Data set: distance to the site's neighbours, change in volume per atom and substitution energy of tin-doped crystals

Here we report the distance to the site's neighbours, change in volume per atom and substitution energy for 16 tin-doped crystals, all calculated with SevenNet-0 using SevenNet 0.13.0.

```
crystal	crystal structure	defect	mean distance to neighbours (Å)	change in volume (%)	substitution energy (eV)
GaIn2Sb3	Imm2	Sn-doped, cell of 30 atoms	2.91	1.802	0.339
AlP	zinc blende	Sn-doped, cell of 54 atoms	2.55	0.855	1.280
GaAlAs2	P-4m2	Sn-doped, +2% biaxial strain in the (001) plane, cell of 32 atoms	2.67	1.069	0.969
Mg2Si	antifluorite	Sn-doped, cell of 48 atoms	2.87	1.256	-0.114
InF3	R-3c	Sn-doped, cell of 32 atoms	2.02	-0.400	0.105
Sc3Al2N5	R-3m	Sn-doped, cell of 40 atoms	2.18	1.525	2.889
CoSi2	fluorite	Sn-doped, cell of 24 atoms	2.43	3.183	1.266
InAgAu3	P3m1	Sn-doped, cell of 30 atoms	3.11	0.259	0.130
Ga2AsP	R3m	Sn-doped, cell of 32 atoms	2.57	0.912	1.082
AlInCdO4	R3m	Sn-doped, +1.5% biaxial strain in the (0001) plane, cell of 28 atoms	2.14	0.551	0.161
Si7Ge	P3m1	Sn-doped, cell of 32 atoms	2.54	1.099	0.521
InSb	wurtzite	Sn-doped, cell of 36 atoms	2.83	-0.022	0.385
ZnSe	wurtzite	Sn-doped, cell of 36 atoms	2.73	2.332	1.219
GaAs	Pa-3	Sn-doped, cell of 64 atoms	2.68	0.775	0.281
NbP	I4_1md	Sn-doped, cell of 36 atoms	2.74	1.959	2.534
FeBi2	I4/mcm	Sn-doped, cell of 24 atoms	3.34	-1.049	-0.410
```

At 2.889 eV, the substitution energy of Sn-doped Sc3Al2N5 is the highest in the table. Sn-doped FeBi2 sits at the other end with -0.410 eV. In most cases, a crystal whose substitution energy is higher also has a larger change in volume per atom. Sn-doped AlP and Sn-doped GaIn2Sb3 run against this tendency: Sn-doped AlP has the higher substitution energy (1.280 eV against 0.339 eV), yet its change in volume per atom is smaller (0.855 % against 1.802 %). The tendency likewise fails for Sn-doped InSb and Sn-doped Mg2Si. With 0.385 eV, the substitution energy of Sn-doped InSb is higher than the -0.114 eV of Sn-doped Mg2Si, while the change in volume per atom of Sn-doped InSb is smaller, at -0.022 % against 1.256 %. The 3 crystals that contain phosphorus have a mean substitution energy of 1.632 eV. The others average 0.595 eV. Each defect energy describes a neutral defect whose atoms come from or go to the pure elements.